Calculated with PBE in Quantum ESPRESSO, the density of states near the Fermi level and density of 9 crystals that contain strontium are set out below.

\begin{tabular}{lrr}
\hline
crystal & DOS within 0.2 eV of the Fermi level (states/eV per atom) & density (g/cm³) \\
\hline
Sr2TaBiO6 (P4/mmm) & 0.09 & 7.020 \\
Sr2CuBr2O2 (I4/mmm) & 0.12 & 4.670 \\
SrHfNi2Sb2 (R3m) & 0.23 & 7.731 \\
BaSrNb2O6 (Fm-3m) & 0.26 & 6.128 \\
SrCaCu2Se4 (P4/mmm) & 0.31 & 4.901 \\
SrMgTa2N4 (I-4m2) & 0.35 & 9.075 \\
SrCaZrFeO6 (F-43m) & 0.35 & 5.037 \\
SrPd2Ge2 (I4/mmm) & 0.56 & 7.253 \\
SrRuSe3 (cubic perovskite) & 1.86 & 5.738 \\
\hline
\end{tabular}

There is no evident connection here between density and density of states near the Fermi level. At 9.075 g/cm³, the density of SrMgTa2N4 is the highest in the table. The density of Sr2CuBr2O2, at 4.670 g/cm³, is the lowest.